**Density, band gap and formation energy computed for crystals that contain scandium**

For 8 crystals that contain scandium I have put together the density, band gap and formation energy below. None of these numbers are measured. They come from PBE calculations run in CP2K 2026.2. The mean atomic mass is not a result of the calculations. It follows directly from the formula.

```json
[
  {"crystal": "Y3ScO6 (R3)", "density (g/cm³)": 4.8, "band gap (eV)": 4.6, "mean atomic mass (u)": 41, "formation energy (eV/atom)": -3.5217},
  {"crystal": "Ca2ScVO6 (P2_1/c)", "density (g/cm³)": 3.8, "band gap (eV)": 0.0, "mean atomic mass (u)": 27, "formation energy (eV/atom)": -2.8804},
  {"crystal": "ScCuSeO (Pmm2)", "density (g/cm³)": 5.1, "band gap (eV)": 0.2, "mean atomic mass (u)": 51, "formation energy (eV/atom)": -1.5546},
  {"crystal": "Sc3GaN4 (C2/m)", "density (g/cm³)": 4.9, "band gap (eV)": 0.6, "mean atomic mass (u)": 33, "formation energy (eV/atom)": -1.4665},
  {"crystal": "ScZnCdCuS4 (I-4)", "density (g/cm³)": 3.9, "band gap (eV)": 1.4, "mean atomic mass (u)": 52, "formation energy (eV/atom)": -0.9667},
  {"crystal": "ScFePd (Imma)", "density (g/cm³)": 7.1, "band gap (eV)": 0.0, "mean atomic mass (u)": 69, "formation energy (eV/atom)": -0.4581},
  {"crystal": "ScInGeTe4 (Cmme)", "density (g/cm³)": 5.7, "band gap (eV)": 0.0, "mean atomic mass (u)": 106, "formation energy (eV/atom)": -0.4570},
  {"crystal": "ScTaPb4 (F222)", "density (g/cm³)": 11.4, "band gap (eV)": 0.0, "mean atomic mass (u)": 176, "formation energy (eV/atom)": 0.2079}
]
```

The density and the mean atomic mass mostly move together in this table, with a higher density usually meaning a higher mean atomic mass. An example that does not fit is Sc3GaN4, whose density of 4.9 g/cm³ is higher than the 3.9 g/cm³ of ScZnCdCuS4, while its mean atomic mass, at 33 u, is lower than the 52 u of ScZnCdCuS4.

Although the atoms of ScZnCdCuS4 are heavier than those of Sc3GaN4, ScZnCdCuS4 is less dense. Each atom takes up more room, 22.2 Å³ against 11.1 Å³, and because density is mean atomic mass divided by volume per atom, that difference outweighs the larger mass. ScTaPb4 has the highest density in the table, at 11.4 g/cm³. The lowest density belongs to Ca2ScVO6, at 3.8 g/cm³.